### Surface energy and mean nearest-neighbour distance across films with (001) faces that contain indium

What follows are the calculated surface energy and mean nearest-neighbour distance of 7 films with (001) faces that contain indium. The method was PET-OMat-S, and the program was UPET.

```
crystal,crystal structure,film,surface energy (J/m²),mean nearest-neighbour distance (Å)
In2WO6(001),P4_2/mnm,9.6 Å,1.1,1.9918
In2Ni3Sb2(001),C2/m,5.1 Å,0.8,2.5432
ScInO3(001),C2/m,13.1 Å,0.7,2.0999
InN(001),rock salt,4.7 Å,0.7,2.3062
In(001),bcc,17.1 Å,0.4,3.2732
Ta4InTe4Se4(001),F-43m,16.8 Å,0.2,2.6304
InTe(001),rock salt,6.3 Å,0.1,3.0257
```

In most cases, the crystals with the larger mean nearest-neighbour distance show the lower surface energy. The tendency does not hold for In2Ni3Sb2(001) and ScInO3(001). Of the two, In2Ni3Sb2(001) has the larger mean nearest-neighbour distance, at 2.5432 Å compared with 2.0999 Å. But its surface energy of 0.8 J/m² is higher than the 0.7 J/m² of ScInO3(001). The surface energy spans a range from 0.1 J/m² for InTe(001) to 1.1 J/m² for In2WO6(001).